What follows is a table of 7 crystals that contain oxygen together with their transverse speed of sound, band gap and effective electron mass, each value calculated with PBEsol in VASP.

```
crystal            transverse speed of sound (km/s)  band gap (eV)  electron mass (mₑ)
Si3GeO8 (Pmmm)                                6.253            3.9               0.423
Mg4GeSnO8 (P2/m)                              4.380            3.1               0.310
BaZnC2O6 (R-3m)                               2.495            3.0               0.638
ZrTi3O8 (C222)                                3.431            2.2               0.632
LuGaIn2O6 (P-6m2)                             2.735            1.4               0.208
BiO2 (C2/c)                                   2.173            1.1               0.612
Sr2Sb2S3O2 (C2/m)                             2.369            1.0               0.358
```

Comparing the columns shows that a higher transverse speed of sound mostly accompanies a larger band gap, even if the pattern has exceptions. Not every pair fits the tendency. The band gap of BaZnC2O6 (3.0 eV) is larger than that of ZrTi3O8 (2.2 eV), but the transverse speed of sound of BaZnC2O6, 2.495 km/s, is lower than the 3.431 km/s found for ZrTi3O8. The highest transverse speed of sound in this set belongs to Si3GeO8 (6.253 km/s), and the lowest transverse speed of sound belongs to BiO2 (2.173 km/s).